## Computed band gaps of crystals that contain lead

I ran AM05 calculations in VASP 6.6.1 for 9 crystals that contain lead, and the table gives their band gaps. For the structures, I used the result of a relaxation with r2SCAN done before these runs. I did not calculate the mean atomic mass. It comes directly from the chemical formula.

| crystal | mean atomic mass (u) | band gap (eV) |
|---|---|---|
| SrTi2PbO6 (Fm-3m) | 49 | 1.9 |
| Zr2SnPb3O9 (Cm) | 71 | 3.0 |
| Si7Pb (Pm) | 50 | 0.0 |
| SrHf2Si6PbO18 (P312) | 40 | 4.2 |
| HfSi3PbO9 (P-6c2) | 44 | 3.8 |
| TaPb2BiO6 (P4/mmm) | 90 | 0.0 |
| Zr10AlSnPb6 (P-31m) | 128 | 0.0 |
| Ti2SnPb3O9 (Cmmm) | 65 | 2.3 |
| Zn2Pb2As3P (C2) | 100 | 0.0 |

For the crystals that contain oxygen, 6 in all, the mean band gap comes to 2.5 eV, against 0.0 eV for the remaining ones. Crystals with a larger band gap mostly have a lower mean atomic mass. The tendency does not hold for Zr2SnPb3O9 and SrTi2PbO6. With 3.0 eV against 1.9 eV, Zr2SnPb3O9 has the larger band gap, but its mean atomic mass, 71 u, is higher than that of SrTi2PbO6, 49 u. As a rule, AM05 gives band gaps smaller than those found by measurement.